### Crystals of space group P6_3/mmc that contain nitrogen: density, shortest interatomic distance and c/a ratio

The data set covers 7 crystals of space group P6_3/mmc that contain nitrogen. Their density, shortest interatomic distance and c/a ratio are computed values, from PBEsol calculations run in the unnamed plane-wave code.

| crystal | density (g/cm³) | shortest distance (Å) | c/a |
|---|---|---|---|
| NbN | 8.37 | 2.19 | 3.764 |
| Zr2InN | 7.58 | 2.25 | 4.537 |
| Ti2InN | 6.65 | 2.08 | 4.547 |
| Ti4AlN3 | 4.89 | 2.05 | 7.853 |
| Ti2AlN | 4.41 | 2.06 | 4.566 |
| AlN | 3.48 | 1.91 | 1.254 |
| Be3N2 | 2.70 | 1.64 | 3.422 |

- There is a broad tendency for a larger shortest interatomic distance to go with a higher density.
- The trend does not hold for Zr2InN and NbN. Although Zr2InN has the larger shortest interatomic distance of the two (2.25 Å versus 2.19 Å), its density of 7.58 g/cm³ is lower than that of NbN (8.37 g/cm³).
- The largest shortest interatomic distance in the table belongs to Zr2InN (2.25 Å), and the smallest to Be3N2 (1.64 Å).